Maximum zone-centre phonon frequency without LO shift, elastic constant C13 and formation energy across crystals of space group P4/mmm that contain palladium

The table lists the maximum zone-centre phonon frequency without LO shift, elastic constant C13 and formation energy of 18 crystals of space group P4/mmm that contain palladium, which we calculate with PBEsol in VASP.

| crystal | max. phonon at Γ, no LO shift (cm⁻¹) | C13 (GPa) | formation energy (eV/atom) |
|---|---|---|---|
| AuPdSn4 | 155.3 | 74 | −0.2884 |
| InAu2Pd | 164.9 | 142 | −0.2944 |
| BaPd2Bi2 | 167.0 | 43 | −0.5003 |
| Hg2Pd | 180.1 | 79 | −0.1761 |
| Hf3Pd5 | 186.9 | 128 | −0.8054 |
| InAuPd2 | 186.9 | 144 | −0.4533 |
| Zr2NiPd | 207.9 | 152 | −0.4780 |
| PdRu | 215.5 | 213 | 0.2625 |
| FePdPt2 | 220.0 | 191 | −0.1514 |
| VPd | 239.9 | 155 | −0.2203 |
| Rb2PdBr4 | 254.7 | 7 | −1.3027 |
| NiPd | 255.2 | 182 | 0.0373 |
| FePd3 | 260.7 | 163 | −0.0741 |
| Co5Pd | 264.4 | 197 | 0.0572 |
| Mg2ZnPd | 297.3 | 67 | −0.4150 |
| PdMoSi2 | 340.3 | 139 | −0.3582 |
| LiPd2Bi | 379.2 | 96 | −0.3081 |
| CoPdSi4 | 395.8 | 148 | −0.4601 |

PdRu has the highest elastic constant C13 in the table (213 GPa), and Rb2PdBr4 has the lowest elastic constant C13 (7 GPa). The data show a broad trend in which the elastic constant C13 is higher where the formation energy is higher. Compared with Zr2NiPd, AuPdSn4 has a higher formation energy (−0.2884 eV/atom against −0.4780 eV/atom) but a lower elastic constant C13 (74 GPa against 152 GPa), contrary to the trend.